UPET 0.3.1 calculations at the PET-MAD-S 1.6 level were carried out for 10 point defects in crystals that contain fluorine, and the resulting maximum shift of a host atom, outward shift of the neighbours and defect formation energy are tabulated below.

\begin{tabular}{lrrrrr}
\hline
crystal & crystal structure & defect & max. shift of a host atom (Å) & mean outward shift of neighbours (Å) & defect formation energy (eV) \\
\hline
ZrNbF6 & Fm-3m & Zr vacancy, cell of 31 atoms & 0.25 & 0.25 & 0.9 \\
Cs3TeF & Pm-3m & Te vacancy, cell of 34 atoms & 0.28 & 0.22 & 4.2 \\
NbSF2 & P4/mmm & S vacancy, cell of 31 atoms & 0.15 & 0.15 & 2.6 \\
RbAgF3 & cubic perovskite & Rb vacancy, cell of 34 atoms & 0.13 & 0.12 & 5.1 \\
Rb2AgPdF6 & I4/mmm & Rb vacancy, cell of 29 atoms & 0.11 & 0.06 & 4.1 \\
RbWN2F & P4/mmm & Rb vacancy, cell of 29 atoms & 0.06 & 0.00 & 3.1 \\
Cd2NF & R-3m & F vacancy, cell of 27 atoms & 0.19 & 0.00 & 4.5 \\
LiPtF6 & R-3 & Pt-on-Li antisite, cell of 32 atoms & 0.13 & -0.01 & 3.1 \\
Cu2NF & P-4m2 & N vacancy, cell of 31 atoms & 0.42 & -0.25 & -1.9 \\
TaTeF2 & P4/mmm & F vacancy, cell of 31 atoms & 0.80 & -0.80 & 3.8 \\
\hline
\end{tabular}

No systematic connection is found between the maximum shift of a host atom and the defect formation energy of the crystals listed. Among the crystals listed, the Rb vacancy in RbAgF3 has the highest defect formation energy, at 5.1 eV, and the N vacancy in Cu2NF the lowest, at −1.9 eV. All defects are neutral. Their energies are given for atoms exchanged with the pure elements.